## Calculated volume per atom and density for a set of crystals that contain bromine

SIESTA 5.4.2 calculations with LDA give the volume per atom and density of the 11 crystals that contain bromine listed here.

```
crystal	structure	volume per atom (Å³)	density (g/cm³)
MgHgPBr	R3m	26.98	5.2
Zn2BiBr	R3m	28.98	6.0
AuBr	zinc blende	27.88	8.2
ZrBrN	Pmmn	20.34	5.0
HfTiAs2Br2	Pm	22.67	6.5
KMgHBr2	Pmmm	21.91	3.4
MgCrPBr	Pmm2	23.59	3.3
Sr2IBr3	P-6m2	44.87	3.3
MgHgAsBr	R3m	28.38	5.6
Rb2TeBrCl5	I4mm	27.60	3.7
Rb3Ge3I6Br2Cl	Cm	34.87	4.5
```

The density appears unrelated to the volume per atom within this set. The density in g/cm³ is 1.6605 times the mean atomic mass in u divided by the volume per atom in Å³. Despite similar volumes per atom, 27.88 Å³ and 28.38 Å³, the density of AuBr (8.2 g/cm³) differs clearly from that of MgHgAsBr (5.6 g/cm³).